This table collects N12 results for the longitudinal speed of sound and band gap of 8 crystals of four elements. I performed the calculations with VASP.

| crystal | longitudinal speed of sound (km/s) | band gap (eV) |
|---|---|---|
| BaSrTi2O6 (R3m) | 5.9 | 2.2 |
| In3AuP2Te2 (P-4m2) | 3.7 | 0.0 |
| Rb2KNb3O9 (P3m1) | 5.2 | 2.7 |
| Mg2ZnCdO4 (R-3m) | 6.7 | 2.0 |
| AlCd2AgSe4 (I-42m) | 3.8 | 0.9 |
| LiIn3P2Te2 (P-4m2) | 3.6 | 0.8 |
| Mg2InAgSe4 (I-42m) | 3.9 | 1.3 |
| AlCd2AuSe4 (I-42m) | 3.6 | 0.3 |

A larger band gap mostly goes along with a higher longitudinal speed of sound in this set. An exception: Rb2KNb3O9 has a larger band gap than Mg2ZnCdO4 (2.7 eV against 2.0 eV), yet its longitudinal speed of sound of 5.2 km/s is lower than the 6.7 km/s of Mg2ZnCdO4.